## Results for crystals of space group P3m1: band gaps

The table lists the band gaps of 12 crystals of space group P3m1, calculated with PBE+D4 in CP2K. Before these calculations, the structures had been relaxed with PBEsol. Note on the mass column: these values follow from the formulas and are not calculated results.

```
crystal     mean atomic mass (u)  band gap (eV)
MgZnCd2O4                  47.31          0.360
Ga2AsP                     61.34          0.873
Ga2InSb2As                 95.45          0.000
KLuMgH6                    27.16          1.316
MgZnCd2Se4                 78.80          1.002
Mg3Te2S                    60.03          1.537
Al6PN5                     21.91          0.000
GaIn2SbP2                  80.51          0.000
MgZnCd2S4                  55.34          1.649
KLuCdH6                    36.95          0.817
GaIn3As4                   89.23          0.000
AlGaPN                     35.42          0.000
```

Consider MgZnCd2O4 0.360 eV, MgZnCd2S4 1.649 eV, MgZnCd2Se4 1.002 eV. Moving one element down its group changes the band gap, but not always in the same direction. The mean atomic mass does not rise or fall with the band gap in any consistent manner here. If we take only the 5 crystals that contain magnesium, the mean band gap is 1.173 eV. The crystals outside this group give a mean of 0.241 eV.